**Calculated entropy at 298 K and lattice parameter a for crystals of space group P-43m**

The values of entropy at 298 K and lattice parameter a shown here for 9 crystals of space group P-43m were obtained from calculations with PBE, run in VASP. The mean atomic mass is not a result of the calculations, but follows directly from the chemical formula.

\begin{tabular}{lrrr}
\hline
crystal & entropy at 298 K (J/(K·mol of atoms)) & mean atomic mass (u) & a (Å) \\
\hline
Al4Sb3P & 30.51 & 63 & 6.04 \\
SiGe7 & 31.18 & 67 & 5.72 \\
Al4SbP3 & 24.41 & 40 & 5.68 \\
Si7Ge & 21.02 & 34 & 5.50 \\
Si7C & 17.74 & 26 & 5.19 \\
Al3BN4 & 9.11 & 18 & 4.22 \\
Si3C5 & 7.44 & 18 & 4.20 \\
AlB3N4 & 5.69 & 14 & 3.84 \\
SiC7 & 4.41 & 14 & 3.81 \\
\hline
\end{tabular}

In most pairs of crystals, the one with the higher mean atomic mass also has the higher entropy at 298 K. Of the crystals in the table, 3 contain carbon. Their mean entropy at 298 K is 9.86 J/(K·mol of atoms), against 20.32 J/(K·mol of atoms) for the others.